# Computed formation energy and maximum atomic spin moment across crystals that contain gallium

We ran PBEsol calculations in Quantum ESPRESSO 7.5 for 10 crystals that contain gallium. The table gives the resulting formation energy and maximum atomic spin moment for each of them.

```
crystal,structure,formation energy (eV/atom),max. spin moment of an atom (μB)
GaCuSn2O6,Pmm2,-1.2358,0.1
Mn4AlGaB4,Cmmm,-0.4523,0.4
AlGaOs4O8,F-43m,-0.6928,0.4
AlGaCoPd,P4mm,-0.5809,0.5
GaNiO3,R-3,-1.2940,0.7
GaFe3O,Pm-3m,-0.2788,1.7
GaFe3P,Pm-3m,0.2084,1.8
GaFe2Co,Heusler,-0.0571,2.1
Mn3Ga4,Immm,0.0116,2.8
Mn2GaRh,P4/mmm,-0.0731,3.3
```

As a rule, though not without exceptions, a crystal with a higher formation energy in this table also has a larger maximum atomic spin moment. An exception to this trend shows up with GaFe3P and Mn2GaRh. Although GaFe3P has the higher formation energy of the two (0.2084 eV/atom against -0.0731 eV/atom), its maximum atomic spin moment is smaller, at 1.8 μB against 3.3 μB. The 3 crystals that contain aluminium have a mean maximum atomic spin moment of 0.4 μB, compared with 1.8 μB for the rest. Among these crystals, Mn2GaRh has the largest maximum atomic spin moment, at 3.3 μB, while GaCuSn2O6 has the smallest maximum atomic spin moment, at 0.1 μB.